Each of the 7 crystals that contain tungsten in the table was calculated with PBE in SIESTA 5.4.2, and the table gives the resulting formation energy, volume per atom and density.

| crystal | formation energy (eV/atom) | volume per atom (Å³) | density (g/cm³) |
|---|---|---|---|
| InWO3 (cubic perovskite) | −1.6155 | 12.921 | 8.91 |
| WMo2N3 (P-3m1) | −0.5415 | 10.175 | 11.36 |
| WMoSi4 (Cmme) | −0.4104 | 13.738 | 7.90 |
| TaWSi4 (Cmme) | −0.3761 | 14.260 | 9.26 |
| WSi2 (P6_222) | −0.2635 | 13.688 | 9.71 |
| TiTa2W (C2/m) | −0.0052 | 17.332 | 14.22 |
| WN (zinc blende) | 0.0198 | 12.785 | 12.85 |

Of all the entries, WN reaches the highest formation energy and InWO3 the lowest, with 0.0198 eV/atom and −1.6155 eV/atom respectively. In most pairs of crystals, the one with the higher density also has the higher formation energy. A departure from this pattern is seen for WMo2N3 and TaWSi4. Their densities are 11.36 g/cm³ and 9.26 g/cm³, so WMo2N3 has the higher density, but the formation energies are −0.5415 eV/atom and −0.3761 eV/atom, so the formation energy of WMo2N3 is lower.